**Table of maximum shift of a host atom, gap between filled and empty levels and outward shift of the neighbours for point defects in crystals that contain molybdenum**

We now look at 10 point defects in crystals that contain molybdenum. Their maximum shift of a host atom, gap between filled and empty levels and outward shift of the neighbours, as given below, come from GFN1-xTB calculations carried out in tblite.

```
crystal	crystal structure	defect	max. shift of a host atom (Å)	gap between filled and empty levels (eV)	mean outward shift of neighbours (Å)
W3MoSe7S	P3m1	Se vacancy (site 4 of 7), cell of 35 atoms	0.19	0.587	-0.15
WMoSe4	Pmma	Se vacancy (next to 1 Mo and 2 W), cell of 23 atoms	0.18	0.394	-0.11
WMo3Se8	P-6m2	Se vacancy (site 3 of 4), cell of 35 atoms	0.26	0.431	-0.20
WMoSeS3	P3m1	S vacancy (site 2 of 6), cell of 35 atoms	0.14	0.666	-0.11
WMoSe3S	P3m1	W-on-Mo antisite, cell of 24 atoms	0.04	0.951	-0.04
WMoSe2S2	P-6m2	Mo vacancy, cell of 23 atoms	0.23	0.000	-0.19
W2Mo2SeS7	Cm	W vacancy (next to 4 S and 2 Se), cell of 23 atoms	0.51	0.000	0.04
MoS2	R3m	S vacancy (site 1 of 2), +1.5% biaxial strain in the (0001) plane, cell of 35 atoms	0.20	0.771	-0.09
W2MoSe2S4	–	Se-on-W antisite (next to 4 S and 2 Se), sheet, cell of 27 atoms	0.22	0.390	0.04
WMoS4	Pm	W-on-Mo antisite, cell of 36 atoms	0.03	1.464	-0.03
```

The W vacancy in W2Mo2SeS7 has the largest maximum shift of a host atom of the table, 0.51 Å. At the other end is the W-on-Mo antisite in WMoS4, with 0.03 Å. There is a general tendency for the gap between filled and empty levels to be smaller in crystals whose maximum shift of a host atom is larger. Not every pair follows this. Although the Se vacancy in WMo3Se8 has a larger maximum shift of a host atom than the Se-on-W antisite in W2MoSe2S4 (0.26 Å against 0.22 Å), its gap between filled and empty levels is larger (0.431 eV against 0.390 eV).